## Ionisation energy, band gap and electron affinity of films with (010) faces that contain arsenic: calculated values

For 11 films with (010) faces that contain arsenic, the ionisation energy, band gap and electron affinity given here were obtained from calculations with PBE, performed in VASP 6.6.1. The calculations rest on crystal structures obtained beforehand by relaxation with PBEsol.

| crystal | crystal structure | film | ionisation energy (eV) | band gap (eV) | electron affinity (eV) |
|---|---|---|---|---|---|
| AlGa2AsP2(010) | Cm | 7.8 Å | 5.342 | 1.2 | 4.176 |
| Al5InAs6(010) | Cm | 12.2 Å | 5.259 | 1.0 | 4.280 |
| Al4GaAs5(010) | Imm2 | 10.1 Å | 5.196 | 0.8 | 4.432 |
| LiAsSe2(010) | Cc | 13.5 Å | 5.166 | 0.6 | 4.530 |
| Al2GaAs3(010) | Imm2 | 18.1 Å | 5.146 | 0.9 | 4.215 |
| GaAlAs2(010) | Cm | 10.1 Å | 5.114 | 0.8 | 4.363 |
| AlGa2As3(010) | Imm2 | 18.1 Å | 5.056 | 0.9 | 4.186 |
| Ga3InAs4(010) | Cm | 10.2 Å | 5.012 | 1.1 | 3.940 |
| AlGaIn2As4(010) | Cm | 10.4 Å | 4.976 | 0.8 | 4.152 |
| AlGa2In3As3P3(010) | Cm | 18.3 Å | 4.831 | 0.8 | 4.002 |
| AlGa2Sb2As(010) | Imm2 | 8.5 Å | 4.645 | 0.7 | 3.990 |

Among the crystals in the table, AlGa2AsP2(010) has the highest ionisation energy, at 5.342 eV, and AlGa2Sb2As(010) has the lowest ionisation energy, at 4.645 eV. The table shows a tendency for the electron affinity to increase along with the ionisation energy, such that crystals with a higher ionisation energy mostly have a larger electron affinity. One deviation concerns AlGa2AsP2(010) and GaAlAs2(010). The ionisation energy is higher for AlGa2AsP2(010), at 5.342 eV against 5.114 eV, but the electron affinity of AlGa2AsP2(010), 4.176 eV, is smaller than that of GaAlAs2(010), 4.363 eV.